### Table of density and mean nearest-neighbour distance for crystals that contain tungsten

This table holds 6 crystals that contain tungsten. Its columns give the density and mean nearest-neighbour distance. All values came from PBE+rVV10L calculations in VASP 6.6.1.

```json
[
  {"crystal": "Cd2WMoO8 (P2)", "density (g/cm³)": 6.8, "mean nearest-neighbour distance (Å)": 1.9056},
  {"crystal": "WMoTe2S2 (P3m1)", "density (g/cm³)": 7.8, "mean nearest-neighbour distance (Å)": 2.5297},
  {"crystal": "WMoTe2SeS (P3m1)", "density (g/cm³)": 8.1, "mean nearest-neighbour distance (Å)": 2.5710},
  {"crystal": "NbWMo2Ge8 (Pmmm)", "density (g/cm³)": 9.3, "mean nearest-neighbour distance (Å)": 2.7115},
  {"crystal": "Ta2NbWGe8 (Pmmm)", "density (g/cm³)": 10.4, "mean nearest-neighbour distance (Å)": 2.7592},
  {"crystal": "Hf2NbWGe8 (Pmmm)", "density (g/cm³)": 9.9, "mean nearest-neighbour distance (Å)": 2.7881}
]
```

Of all the crystals, Hf2NbWGe8 reached the largest mean nearest-neighbour distance: 2.7881 Å. Cd2WMoO8 had the smallest mean nearest-neighbour distance: 1.9056 Å. Mean nearest-neighbour distance and density tended to rise together. A larger mean nearest-neighbour distance usually came with a higher density. An exception appeared with Hf2NbWGe8. Its mean nearest-neighbour distance of 2.7881 Å exceeded the 2.7592 Å of Ta2NbWGe8. Its density of 9.9 g/cm³ was nonetheless lower than that of Ta2NbWGe8, which was 10.4 g/cm³. Not all of these crystals are known to be makeable. Some exist only as calculations.